Crystals of three elements: calculated effective electron mass and minimum direct gap

For 14 crystals of three elements, the effective electron mass and minimum direct gap were calculated with PBE using CP2K 2026.2 and are given below.

```
crystal	electron mass (mₑ)	minimum direct gap (eV)
HfS2O6 (Pa-3)	1.063	3.893
Zr2Si3O10 (Imm2)	0.919	5.223
SnSiO4 (Ima2)	0.755	2.252
TaNbO5 (Pmm2)	0.713	2.595
AlBN2 (P-6m2)	0.551	2.912
Ca3Se2S (P-6m2)	0.542	3.004
Na4AgCl5 (Immm)	0.442	3.005
HgSO4 (Pmn2_1)	0.338	1.473
HfPbO3 (Pbam)	0.337	2.680
Si3SnC4 (R3m)	0.299	2.117
PbZrO3 (cubic perovskite)	0.268	2.377
SiSnC3 (R3m)	0.176	0.307
Si5Ge6Sn (C2)	0.137	0.596
Sn2PbC3 (P3m1)	0.038	0.379
```

The largest effective electron mass belongs to HfS2O6 (1.063 mₑ). The smallest belongs to Sn2PbC3 (0.038 mₑ). In general, the minimum direct gap is larger where the effective electron mass is larger. The tendency fails for SnSiO4 and Na4AgCl5. Although SnSiO4 has the larger effective electron mass, 0.755 mₑ against 0.442 mₑ, its minimum direct gap of 2.252 eV is smaller than the 3.005 eV of Na4AgCl5. HgSO4 is also an exception: its effective electron mass is larger than that of PbZrO3 (0.338 mₑ against 0.268 mₑ), yet its minimum direct gap is smaller (1.473 eV against 2.377 eV). Crystals that contain carbon, 3 in this table, reach a mean effective electron mass of 0.171 mₑ. The remaining crystals have a mean of 0.551 mₑ.